We calculated the band gap, volume per atom, density and formation energy of 9 crystals of four elements with PBEsol in Quantum ESPRESSO. The results are collected in the table below.

```
crystal             band gap (eV)  volume per atom (Å³)  density (g/cm³)  formation energy (eV/atom)
CsNb2TlO7 (P4/mmm)          0.000                 15.39            6.229                     -2.0391
KTiPCl (R3m)                0.000                 21.73            2.930                     -1.0162
SrCaMn2O5 (Pmmm)            0.000                 11.77            4.976                     -2.3092
HfNb5C3N3 (Cm)              0.000                 10.97            9.099                     -1.0332
Mg2ScNbO6 (P4/mmm)          1.148                 12.38            3.790                     -2.4895
LiTa2AuO6 (R3)              1.579                 11.41            9.629                     -2.2329
RbKCd2F6 (Fm-3m)            2.935                 17.10            4.500                     -2.4120
Li2TaNbO6 (C2)              3.786                 11.88            5.363                     -2.6587
Y2AlGaO6 (Cm)               3.834                 12.02            5.117                     -2.9397
```

The band gap and the formation energy tend to move in opposite directions: a larger band gap usually goes with a lower formation energy. Compare LiTa2AuO6 and SrCaMn2O5. LiTa2AuO6 has the larger band gap, 1.579 eV against 0.000 eV. Its formation energy, however, is higher: -2.2329 eV/atom against -2.3092 eV/atom.